Calculations with LDA, run in CP2K, supplied the maximum shift of a host atom, gap between filled and empty levels and outward shift of the neighbours of the 8 point defects in crystals that contain phosphorus collected in the table below.

| crystal | crystal structure | defect | max. shift of a host atom (Å) | gap between filled and empty levels (eV) | mean outward shift of neighbours (Å) |
|---|---|---|---|---|---|
| GaIn5P6 | P-4m2 | Ga-on-In antisite (site 3 of 3), cell of 24 atoms | 0.142 | 0.563 | -0.14 |
| Al8Sb3As2P3 | P3m1 | As-on-Sb antisite (site 1 of 3), cell of 48 atoms | 0.147 | 0.199 | -0.14 |
| Ga2In2AsP3 | R3m | In-on-Ga antisite (next to 1 As and 3 P), cell of 32 atoms | 0.160 | 0.176 | 0.12 |
| GaIn4AsP4 | R3m | As-on-P antisite (site 3 of 4), cell of 30 atoms | 0.065 | 0.091 | 0.06 |
| Ga2InAsP2 | Cm | In vacancy, cell of 35 atoms | 0.313 | 0.000 | -0.27 |
| Al2Ga3InP3N3 | P31m | P vacancy (next to 1 Al and 3 Ga), cell of 35 atoms | 0.362 | 0.000 | -0.12 |
| Al2GaAsP2 | P3m1 | Ga vacancy, cell of 23 atoms | 0.249 | 0.000 | -0.23 |
| Al2Ga5As6P | R3m | As vacancy (site 1 of 6), cell of 41 atoms | 0.789 | 0.000 | -0.24 |

Broadly speaking, a larger maximum shift of a host atom goes hand in hand with a smaller gap between filled and empty levels in this table. The comparison between the As-on-Sb antisite in Al8Sb3As2P3 and the As-on-P antisite in GaIn4AsP4 breaks the pattern. The maximum shift of a host atom is 0.147 Å for the As-on-Sb antisite in Al8Sb3As2P3 and 0.065 Å for the As-on-P antisite in GaIn4AsP4, but the gap between filled and empty levels of the As-on-Sb antisite in Al8Sb3As2P3, 0.199 eV, is larger than the 0.091 eV found for the As-on-P antisite in GaIn4AsP4.